Calculated maximum zone-centre phonon frequency without LO shift, density of states near the Fermi level and Fermi velocity of crystals of space group P3m1

The table below gives the maximum zone-centre phonon frequency without LO shift, density of states near the Fermi level and Fermi velocity of 10 crystals of space group P3m1. All values were obtained from PBEsol calculations carried out in the unnamed plane-wave code.

| crystal | max. phonon at Γ, no LO shift (cm⁻¹) | DOS within 0.2 eV of the Fermi level (states/eV per atom) | mean Fermi velocity (×10⁵ m/s) |
|---|---|---|---|
| TiTaCN | 747.3 | 0.273 | 4.3 |
| NbAlPC | 620.9 | 0.352 | 5.4 |
| In2SbN | 459.4 | 0.392 | 4.8 |
| TaAlCN | 729.8 | 0.486 | 2.6 |
| InAuPd2 | 211.5 | 0.527 | 5.3 |
| AlWMoC | 672.8 | 0.588 | 3.5 |
| CdGeCO | 626.2 | 0.614 | 3.2 |
| WMoN2 | 738.8 | 0.640 | 3.7 |
| TiNbB | 588.2 | 0.732 | 2.7 |
| AlNiRu | 372.9 | 0.930 | 2.4 |

A higher Fermi velocity is, on the whole, accompanied by a lower density of states near the Fermi level. The comparison of WMoN2 with TaAlCN runs counter to this trend. Although WMoN2 has the higher Fermi velocity of the two (3.7 ×10⁵ m/s against 2.6 ×10⁵ m/s), its density of states near the Fermi level is higher (0.640 states/eV per atom against 0.486 states/eV per atom). Of the crystals considered, AlNiRu has the highest density of states near the Fermi level, at 0.930 states/eV per atom, whereas TiTaCN, at 0.273 states/eV per atom, has the lowest. The mean density of states near the Fermi level is 0.463 states/eV per atom for the 5 crystals that contain carbon and 0.644 states/eV per atom for those that do not.